Band gap and effective electron mass in a set of crystals that contain sulfur

Calculations with LDA, performed in PySCF 2.15.1, provide the band gap and effective electron mass of the 6 crystals that contain sulfur tabulated below. The underlying structures are those obtained from an earlier relaxation with r2SCAN+rVV10. Mean atomic masses are also listed. They follow from the formula of each crystal rather than from the calculations.

| crystal | structure | band gap (eV) | electron mass (mₑ) | mean atomic mass (u) |
|---|---|---|---|---|
| Ge2Sb2S5 | P-3m1 | 0.35 | 0.22 | 61.0 |
| HfPt2SnS8 | P2/m | 0.73 | 0.46 | 78.7 |
| GeSnS4 | P-3m1 | 0.55 | 0.38 | 53.3 |
| Sn4Se3S | Pm | 0.58 | 0.20 | 93.0 |
| GeBi3SbS7 | P3m1 | 0.51 | 0.23 | 87.1 |
| PtSnSe2S2 | Pm | 0.61 | 0.42 | 89.3 |

- The crystals HfPt2SnS8 and Sn4Se3S mark the two ends of the range in effective electron mass, with 0.46 mₑ and 0.20 mₑ, respectively.
- The data suggest that band gap and effective electron mass are linked, in the sense that a larger effective electron mass is mostly found together with a larger band gap.
- Against this tendency, Sn4Se3S has a larger band gap than GeBi3SbS7 (0.58 eV and 0.51 eV) but a smaller effective electron mass (0.20 mₑ and 0.23 mₑ).